Below you'll find the formation energy, mean nearest-neighbour distance and density of 12 crystals that contain tungsten. Everything was calculated in VASP 6.6.1 at the r2SCAN+D3(BJ) level. The mean atomic mass is fixed by the formula alone and isn't an output of the calculations.

| crystal | mean atomic mass (u) | formation energy (eV/atom) | mean nearest-neighbour distance (Å) | density (g/cm³) |
|---|---|---|---|---|
| Ta2WMoS8 (Pmm2) | 75 | -1.1223 | 2.4318 | 6.65 |
| NbW3S8 (Imm2) | 75 | -1.0467 | 2.4111 | 6.84 |
| NbWMo2Se8 (Pmm2) | 92 | -0.7683 | 2.5365 | 7.33 |
| ZrTaW2Se6S2 (Pm) | 98 | -0.8919 | 2.5098 | 7.64 |
| TaNbW2Se6S2 (Pm) | 98 | -0.8540 | 2.4950 | 7.88 |
| NbW3TeSe4S3 (Cm) | 99 | -0.7540 | 2.4785 | 7.98 |
| NbWSe4 (P-6m2) | 99 | -0.7844 | 2.5622 | 7.72 |
| NbWSe4 (P-3m1) | 99 | -0.7831 | 2.5622 | 7.71 |
| NbWTe2S2 (Cm) | 99 | -0.6750 | 2.5250 | 7.52 |
| NbW3Se8 (Imm2) | 106 | -0.6994 | 2.5370 | 8.47 |
| NbW3Te4S4 (P3m1) | 107 | -0.5604 | 2.5357 | 8.20 |
| W2Te3S (Pm) | 130 | -0.2551 | 2.6085 | 8.77 |

The highest density in the table belongs to W2Te3S, at 8.77 g/cm³, and the lowest to Ta2WMoS8, at 6.65 g/cm³. In most cases, a crystal with a higher mean atomic mass also has a higher density. It doesn't hold for NbWTe2S2 compared with TaNbW2Se6S2. Its mean atomic mass is higher (99 u against 98 u), yet its density, at 7.52 g/cm³, is lower than that of TaNbW2Se6S2, at 7.88 g/cm³. So NbWTe2S2 has the heavier atoms and still the lower density. The reason is space: its atoms take up 21.923 Å³ each, against 20.699 Å³ for TaNbW2Se6S2. The 4 crystals that contain tellurium have a mean density of 8.12 g/cm³, the rest 7.53 g/cm³.